Results for films that contain aluminium: mean nearest-neighbour distance and surface energy

My calculations with MEAM in LAMMPS 22 Jul 2025 gave the mean nearest-neighbour distance and surface energy of the 9 films that contain aluminium shown in the table.

\begin{tabular}{lrrrr}
\hline
crystal & crystal structure & film & mean nearest-neighbour distance (Å) & surface energy (J/m²) \\
\hline
AlFe3(110) & Fm-3m & 4.1 Å & 2.49 & 2.08 \\
AlPt(110) & CsCl type & 17.3 Å & 2.62 & 1.85 \\
AlN(110) & zinc blende & 10.9 Å & 1.88 & 1.80 \\
AlCo(110) & CsCl type & 12.1 Å & 2.42 & 1.77 \\
Al3Pt2(10-10) & P-3m1 & 11.0 Å & 2.54 & 1.55 \\
TiAl3Ni2(10-10) & P-3m1 & 9.7 Å & 2.51 & 1.25 \\
Al3Co(111) & Cu3Au type & 8.7 Å & 2.59 & 1.15 \\
MgAl5(010) & C2/m & 7.3 Å & 2.78 & 0.79 \\
MgAl2(11-20) & P-3m1 & 4.4 Å & 2.80 & 0.71 \\
\hline
\end{tabular}

Crystals with a higher surface energy mostly have a smaller mean nearest-neighbour distance, though this is a tendency and not a strict rule. I noticed at least one case that does not fit. With 1.85 J/m², the surface energy of AlPt(110) is higher than the 1.25 J/m² of TiAl3Ni2(10-10), but the mean nearest-neighbour distance of AlPt(110) is larger, at 2.62 Å against 2.51 Å. AlFe3(110) is another exception: its surface energy is higher than that of AlN(110) (2.08 J/m² against 1.80 J/m²), but its mean nearest-neighbour distance is larger (2.49 Å against 1.88 Å). Although the surface energy of AlN(110) (1.80 J/m²) hardly differs from that of AlCo(110) (1.77 J/m²), the mean nearest-neighbour distance is 1.88 Å in one case and 2.42 Å in the other. I found the highest surface energy for AlFe3(110), at 2.08 J/m², while the lowest belongs to MgAl2(11-20), at 0.71 J/m².